### Mean nearest-neighbour distance, formation energy and lattice parameter c in a set of crystals of space group I4/m that contain oxygen

Listed below are 9 crystals of space group I4/m that contain oxygen together with their mean nearest-neighbour distance, formation energy and lattice parameter c, as obtained from calculations with SevenNet-l3i5+D3(BJ) in SevenNet.

```
crystal,mean nearest-neighbour distance (Å),formation energy (eV/atom),c (Å)
Sr2ZrSnO6,2.1841,-2.850,8.334
Ba2ZrHfO6,2.2647,-3.401,8.413
Sr2TiPbO6,2.1105,-2.501,8.303
Sr2ZrTiO6,2.1121,-3.272,8.149
Sr2TaGaO6,2.1176,-2.860,7.979
Ca2TaGaO6,2.0689,-2.833,7.889
Sr2ZrHfO6,2.1859,-3.404,8.357
Ba2ZrPbO6,2.2576,-2.573,8.589
Ca2TiSnO6,2.0619,-2.759,7.994
```

Among the entries, Ba2ZrPbO6 has the largest lattice parameter c, at 8.589 Å, and Ca2TaGaO6 has the smallest lattice parameter c, at 7.889 Å. As a rule, though not without exceptions, a larger mean nearest-neighbour distance is accompanied by a larger lattice parameter c. Against this tendency, Sr2TaGaO6 has a larger mean nearest-neighbour distance than Sr2TiPbO6 (2.1176 Å and 2.1105 Å) but a smaller lattice parameter c (7.979 Å and 8.303 Å). Averaged over the 5 crystals that contain zirconium, the lattice parameter c is 8.368 Å. The average for the other crystals is 8.041 Å.